Crystals of space group P3m1: effective hole mass and minimum direct gap

The table below lists the effective hole mass and minimum direct gap of 12 crystals of space group P3m1, all calculated with PBEsol in VASP 6.6.1.

\begin{tabular}{lrr}
\hline
crystal & hole mass (mₑ) & minimum direct gap (eV) \\
\hline
Y3ScO6 & 1.0 & 4.14 \\
Al2GaB3N6 & 0.7 & 3.61 \\
MgGeO2 & 2.6 & 1.18 \\
LiAg2BrCl2 & 0.8 & 1.68 \\
HgPbSe2 & 0.5 & 0.55 \\
Si4PbC5 & 0.6 & 1.06 \\
YScAl2In2N6 & 0.7 & 1.88 \\
TiSi3O8 & 1.5 & 4.40 \\
AgGaS2 & 0.5 & 1.08 \\
Cd4Sn2Te3Se3 & 0.3 & 0.33 \\
MgGeAsN & 0.2 & 0.98 \\
ZnHgPbSe3 & 0.5 & 0.75 \\
\hline
\end{tabular}

The minimum direct gap is largest for TiSi3O8, at 4.40 eV, and smallest for Cd4Sn2Te3Se3, at 0.33 eV. If you plot the minimum direct gap against the effective hole mass, most points follow a rising trend, so a larger effective hole mass usually means a larger minimum direct gap. You can see an exception in MgGeO2 and Al2GaB3N6: MgGeO2 has the larger effective hole mass of the two, 2.6 mₑ compared with 0.7 mₑ, and still its minimum direct gap (1.18 eV) is smaller than that of Al2GaB3N6 (3.61 eV). A mean minimum direct gap of 3.24 eV is found for the 3 crystals that contain oxygen, against 1.32 eV for all the others.